For 9 crystals of space group Fd-3m, the volume per atom and density given here come from MACE-MPA-0 calculations run in MACE 0.3.16. The mean atomic mass is not a calculated result but follows from the formula.

| crystal | mean atomic mass (u) | volume per atom (Å³) | density (g/cm³) |
|---|---|---|---|
| Cd2Sb2O7 | 52.8 | 12.870 | 6.807 |
| InSn | 116.8 | 27.370 | 7.084 |
| SnTe2 | 124.6 | 33.953 | 6.096 |
| ZrS2 | 51.8 | 24.256 | 3.545 |
| CoRh | 80.9 | 13.008 | 10.330 |
| LiRhO2 | 35.5 | 9.913 | 5.940 |
| Pb2SeS | 131.4 | 28.718 | 7.595 |
| Mn3S4 | 41.9 | 17.029 | 4.082 |
| Cd2Re2O7 | 64.5 | 12.642 | 8.469 |

The volume per atom of SnTe2, 33.953 Å³, is the largest volume per atom listed, while that of LiRhO2, 9.913 Å³, is the smallest volume per atom. The mean atomic mass tends to follow the volume per atom: a larger volume per atom usually comes with a higher mean atomic mass. Mn3S4 and Cd2Re2O7 go against this tendency: Mn3S4 has the larger volume per atom (17.029 Å³ against 12.642 Å³), yet its mean atomic mass is lower (41.9 u against 64.5 u). Another counterexample comes from ZrS2, whose volume per atom (24.256 Å³) is larger than that of CoRh (13.008 Å³). Its mean atomic mass, however, is lower, at 51.8 u versus 80.9 u for CoRh. For the 3 crystals that contain oxygen, the mean volume per atom comes to 11.808 Å³, while the other crystals give 24.056 Å³.